### Computed density of states near the Fermi level, work function and net spin moment per atom of films with (001) faces

The table below lists the density of states near the Fermi level, work function and net spin moment per atom of 10 films with (001) faces, all calculated with PBE in GPAW.

```json
[
  {"crystal": "Sr2CrO4(001)", "crystal structure": "I4/mmm", "film": "19.1 Å", "DOS within 0.2 eV of the Fermi level (states/eV per atom)": 0.417, "work function (eV)": 2.641, "net moment per atom (μB)": 0.3},
  {"crystal": "LaMnSi2(001)", "crystal structure": "Cmcm", "film": "8.1 Å", "DOS within 0.2 eV of the Fermi level (states/eV per atom)": 0.644, "work function (eV)": 3.592, "net moment per atom (μB)": 0.6},
  {"crystal": "Mn2Fe3(001)", "crystal structure": "–", "film": "7 Å, Mn at the surface", "DOS within 0.2 eV of the Fermi level (states/eV per atom)": 1.016, "work function (eV)": 3.841, "net moment per atom (μB)": 2.4},
  {"crystal": "Fe(001)", "crystal structure": "bcc", "film": "8.5 Å", "DOS within 0.2 eV of the Fermi level (states/eV per atom)": 1.101, "work function (eV)": 3.911, "net moment per atom (μB)": 2.7},
  {"crystal": "Mn2SiGe(001)", "crystal structure": "P2_1", "film": "9.2 Å", "DOS within 0.2 eV of the Fermi level (states/eV per atom)": 0.707, "work function (eV)": 4.250, "net moment per atom (μB)": 0.9},
  {"crystal": "Fe2CuAuP2(001)", "crystal structure": "–", "film": "8 Å, P at the surface", "DOS within 0.2 eV of the Fermi level (states/eV per atom)": 1.081, "work function (eV)": 4.294, "net moment per atom (μB)": 1.1},
  {"crystal": "TaVWSi6(001)", "crystal structure": "–", "film": "13 Å, V at the surface", "DOS within 0.2 eV of the Fermi level (states/eV per atom)": 0.582, "work function (eV)": 4.297, "net moment per atom (μB)": 0.1},
  {"crystal": "Co(001)", "crystal structure": "fcc", "film": "5.3 Å", "DOS within 0.2 eV of the Fermi level (states/eV per atom)": 1.483, "work function (eV)": 4.689, "net moment per atom (μB)": 1.8},
  {"crystal": "VO2(001)", "crystal structure": "P4_2/mnm", "film": "7.1 Å", "DOS within 0.2 eV of the Fermi level (states/eV per atom)": 0.451, "work function (eV)": 4.823, "net moment per atom (μB)": 0.2},
  {"crystal": "CoCu2(001)", "crystal structure": "–", "film": "11 Å, Co at the surface", "DOS within 0.2 eV of the Fermi level (states/eV per atom)": 0.899, "work function (eV)": 4.845, "net moment per atom (μB)": 0.6}
]
```

The work function does not follow the net spin moment per atom in any recognisable pattern across this set.